Calculations with LDA in FLEUR gave minimum direct gaps for 20 crystals that contain sulfur, as tabulated below. Crystal structures were relaxed beforehand with PBEsol. Mean atomic mass is taken from the formula and is not an output of the calculations. Calculations like these say nothing about whether every crystal here can be made, and some are known only on paper.

```
crystal        structure  mean atomic mass (u)  minimum direct gap (eV)
PbS            rock salt                119.63                    0.175
Zn6TeSe3S2          P3m1                 68.41                    0.191
Cd3HgS4            P-4m2                 83.26                    0.423
Mg3HgTe3S           P3m1                 86.05                    0.501
Cd3SeS2            I-4m2                 80.05                    0.623
Ga2S3               R-3c                 47.13                    0.633
SnS                 Pnma                 75.38                    0.794
Cd2PbSeS2           P3m1                 95.85                    1.218
Mg2TeS              P3m1                 52.07                    1.352
SrLuCuS3            Cmcm                 70.39                    1.355
Zn3PbSe2S2          Cmm2                 78.18                    1.457
MgCd2S3            I-4m2                 57.55                    1.503
Sr4Te3S            Pm-3m                 95.67                    1.663
ZnS                  R3m                 48.72                    2.018
TaCu3S4            P-43m                 62.48                    2.287
K2S         antifluorite                 36.75                    2.442
Mg3CdS4            P-43m                 39.20                    2.497
Na3SbS3              R3c                 40.99                    2.515
LiZnPS4              I-4                 33.08                    2.932
Y2SO2              P-3m1                 48.37                    3.181
```

Minimum direct gap and mean atomic mass tend to move in opposite directions: where minimum direct gap is larger, mean atomic mass is usually lower. Compare Sr4Te3S and Zn6TeSe3S2: Sr4Te3S has the larger minimum direct gap (1.663 eV, 0.191 eV), yet its mean atomic mass of 95.67 u is higher than that of Zn6TeSe3S2, 68.41 u. The same deviation appears for Zn3PbSe2S2 and Ga2S3. With 1.457 eV against 0.633 eV, the minimum direct gap of Zn3PbSe2S2 is larger. Its mean atomic mass, 78.18 u, is nevertheless higher than that of Ga2S3, 47.13 u. Values of minimum direct gap range from 0.175 eV for PbS to 3.181 eV for Y2SO2.